# Formation energy, effective hole mass and maximum zone-centre phonon frequency without LO shift of crystals that contain lanthanum from calculation

We calculated the formation energy, effective hole mass and maximum zone-centre phonon frequency without LO shift of 6 crystals that contain lanthanum using LDA as implemented in CP2K 2026.2, and the results are collected in the following table. The column of mean atomic masses is derived from the formulas and is not a result of the calculations.

```
crystal	formation energy (eV/atom)	hole mass (mₑ)	max. phonon at Γ, no LO shift (cm⁻¹)	mean atomic mass (u)
La2SnPbO6 (R-3)	-2.566	1.7	594.89	70.0
La2I3F3 (Amm2)	-2.957	0.9	333.80	89.4
LaSc2S4I (P4/mmm)	-1.956	0.5	331.00	60.5
LaYS3 (P3m1)	-2.230	0.4	299.23	64.8
La2I3Br3 (Amm2)	-2.192	0.7	165.05	112.3
CsLaTe2 (R-3m)	-1.507	0.4	145.50	131.8
```

Of all entries, La2SnPbO6 shows the highest maximum zone-centre phonon frequency without LO shift, 594.89 cm⁻¹, and CsLaTe2 the lowest, 145.50 cm⁻¹. Across the table, the maximum zone-centre phonon frequency without LO shift generally follows the effective hole mass: where the effective hole mass is larger, the maximum zone-centre phonon frequency without LO shift is usually higher too. This trend does not hold for every pair, however. Of La2I3Br3 and LaSc2S4I, La2I3Br3 has the larger effective hole mass (0.7 mₑ against 0.5 mₑ), yet its maximum zone-centre phonon frequency without LO shift (165.05 cm⁻¹) is lower than that of LaSc2S4I (331.00 cm⁻¹).